The table below lists the density, volume per atom and formation energy of 16 crystals of space group P-6m2, which I calculated with rev-vdW-DF2 in VASP. I derived the mean atomic mass from the chemical formula, not from the calculations.

```
crystal     mean atomic mass (u)  density (g/cm³)  volume per atom (Å³)  formation energy (eV/atom)
WSnTe4                    135.49             8.00                  28.1                      0.0313
TaMo3Te8                  124.13             8.01                  25.7                     -0.2632
TaW3Te2Se6                121.79             9.19                  22.0                     -0.4736
CdSnSe2                    97.27             4.84                  33.4                     -0.2498
CdPbS2                     95.93             5.06                  31.5                     -0.3822
MoTeS                      85.20             6.65                  21.3                     -0.5706
Ag4NCl                     80.16             7.91                  16.8                      0.6270
W2MoSnS8                   69.90             6.12                  19.0                     -0.7146
TiW2SnS8                   65.89             5.69                  19.2                     -0.7972
CrWP2Cl2                   61.45             6.27                  16.3                     -0.0450
TaMoO4                     56.82             7.90                  11.9                     -2.2415
NiBPN                      28.62             3.47                  13.7                      0.3797
FeBN2                      23.67             3.68                  10.7                      0.0132
Na4NCl                     23.57             2.00                  19.6                     -0.3397
SnC11                      20.90             3.08                  11.3                      1.8744
Al3B3PN5                   17.87             2.22                  13.4                     -0.4097
```

I obtain the highest density for TaW3Te2Se6, with 9.19 g/cm³, and the lowest for Na4NCl, with 2.00 g/cm³. There is a general tendency for the density to be higher when the mean atomic mass is higher. This does not hold for CdSnSe2 and TaMoO4. Although the mean atomic mass of CdSnSe2 is higher (97.27 u compared with 56.82 u), its density of 4.84 g/cm³ is lower than the 7.90 g/cm³ of TaMoO4. Each atom of CdSnSe2 takes up more room than an atom of TaMoO4 (33.4 Å³ against 11.9 Å³). That is why CdSnSe2 is the less dense crystal, despite its heavier atoms.